Crystals of space group P4_2/mnm: density and mean nearest-neighbour distance

The density and mean nearest-neighbour distance shown here for 12 crystals of space group P4_2/mnm were not measured but calculated, with PET-MAD-S 1.6+D3(BJ) as implemented in UPET. The mean atomic mass required no calculation of the crystal and was obtained from the formula alone.

```
crystal	mean atomic mass (u)	density (g/cm³)	mean nearest-neighbour distance (Å)
MgTe	75.95	3.646	2.76
Ba3Si4	74.90	4.125	2.81
Ga3Fe	66.25	7.186	2.34
MgSe	51.64	3.172	2.54
ZnO	40.69	5.547	1.93
MgS	28.18	2.008	2.42
TiO2	26.62	4.287	1.94
MgO	20.15	2.741	1.95
Li2TiF6	19.53	3.136	1.90
N	14.01	1.077	1.09
BeO	12.51	2.961	1.61
LiO	11.47	2.034	1.70
```

- Crystals with a larger mean nearest-neighbour distance generally also had a higher mean atomic mass.
- A comparison of MgO and ZnO gave a contrary result: MgO had a larger mean nearest-neighbour distance (1.95 Å, against 1.93 Å for ZnO), but its mean atomic mass was lower (20.15 u, against 40.69 u).
- The largest mean nearest-neighbour distance in the table was found for Ba3Si4 (2.81 Å), the smallest for N (1.09 Å).